### Results for crystals of space group I-4m2: mean nearest-neighbour distance, density and formation energy

For 17 crystals of space group I-4m2, the mean nearest-neighbour distance, density and formation energy were calculated with SevenNet-l3i5 using SevenNet, and the results are given below. The column for the mean atomic mass is derived from the chemical formula of each crystal.

```
crystal     mean atomic mass (u)  mean nearest-neighbour distance (Å)  density (g/cm³)  formation energy (eV/atom)
WMoGe                        117                                 2.60            11.45                       0.545
AlCuAg2                       77                                 2.81             8.12                      -0.063
MnCuSb                        80                                 2.63             7.08                       0.064
GeBi2Se4                     115                                 2.88             6.78                      -0.247
BaCoNiAs2                     81                                 2.57             6.61                      -0.646
ZrHfO4                        56                                 2.08             6.36                      -3.445
NaLaTa2O7                     58                                 2.05             6.35                      -2.931
La3Ti2N3O4                    52                                 2.16             6.34                      -2.526
LuNbGe2O8                     45                                 1.83             6.23                      -2.301
ScTaO4                        48                                 2.01             5.93                      -3.183
HfSi2GeO8                     36                                 1.71             5.80                      -2.479
LuNbSi2O8                     38                                 1.73             5.63                      -2.893
NbAlSiGeO8                    29                                 1.75             4.59                      -2.280
AlGa4As4P                     64                                 2.45             4.58                      -0.394
ZrTiSi2O8                     27                                 1.71             4.19                      -2.915
Sc2GeS4                       42                                 2.57             3.33                      -1.341
Si9Ge                         33                                 2.37             2.61                       0.006
```

Crystals with a higher mean atomic mass tend to have a higher density as well. Against this tendency, the density of AlGa4As4P (4.58 g/cm³) is lower than that of LuNbGe2O8 (6.23 g/cm³), even though the mean atomic mass of AlGa4As4P (64 u) is higher than that of LuNbGe2O8 (45 u). Density is set by mean atomic mass over volume per atom, and the larger volume per atom of AlGa4As4P (23.091 Å³ against 12.018 Å³ for LuNbGe2O8) more than offsets its heavier atoms. As a result, AlGa4As4P is the less dense of the two. A similar mean atomic mass does not imply a similar density, as seen for WMoGe (117 u, 11.45 g/cm³) and GeBi2Se4 (115 u, 6.78 g/cm³).

The ability to make all of these crystals is not demonstrated by the calculations. Some exist only on paper.